# Computed maximum gap near the Fermi level, distance to the site's neighbours and change in volume per atom across oxygen-doped crystals that contain nitrogen

The table lists maximum gap near the Fermi level, distance to the site's neighbours and change in volume per atom for 11 oxygen-doped crystals that contain nitrogen, calculated with r2SCAN in VASP 6.6.1.

| crystal | crystal structure | defect | max. gap near the Fermi level (eV) | mean distance to neighbours (Å) | change in volume (%) |
|---|---|---|---|---|---|
| Si3N4 | P6_3/m | O-doped, cell of 28 atoms | 4.19 | 1.8088 | 0.989 |
| Sc3Al2N5 | R-3m | O-doped, cell of 40 atoms | 0.98 | 2.2129 | -0.167 |
| GaInN2 | R3m | O-doped, cell of 28 atoms | 0.47 | 2.1258 | 0.701 |
| GaN | zinc blende | O-doped, cell of 32 atoms | 1.86 | 2.0307 | 1.315 |
| Sr2BrN | R-3m | O-doped, cell of 28 atoms | 2.20 | 2.6617 | -1.108 |
| MgTiN2 | Pnma | O-doped, cell of 32 atoms | 1.24 | 2.1184 | -0.073 |
| Ge3Sn3N8 | P-6 | O-doped, cell of 28 atoms | 0.71 | 2.0116 | 1.327 |
| Al4PN3 | Pm | O-doped, cell of 32 atoms | 0.61 | 1.9794 | 0.507 |
| Al5InN6 | Cm | O-doped, cell of 36 atoms | 2.79 | 2.0249 | 1.017 |
| Si3Ge3N8 | R3 | O-doped, cell of 28 atoms | 3.23 | 1.8825 | 1.736 |
| H4NF | P6_3mc | O-doped, cell of 36 atoms | 6.25 | 1.1575 | 1.352 |

Of all entries, O-doped Si3Ge3N8 has the largest change in volume per atom, 1.736 %, and O-doped Sr2BrN the smallest, -1.108 %. Across the table, changes in volume per atom and distances to the site's neighbours mostly move in opposite directions. Exceptions exist, among them O-doped GaN and O-doped Al4PN3. The change in volume per atom of O-doped GaN is larger (1.315 % versus 0.507 %), while its distance to the site's neighbours is larger (2.0307 Å versus 1.9794 Å).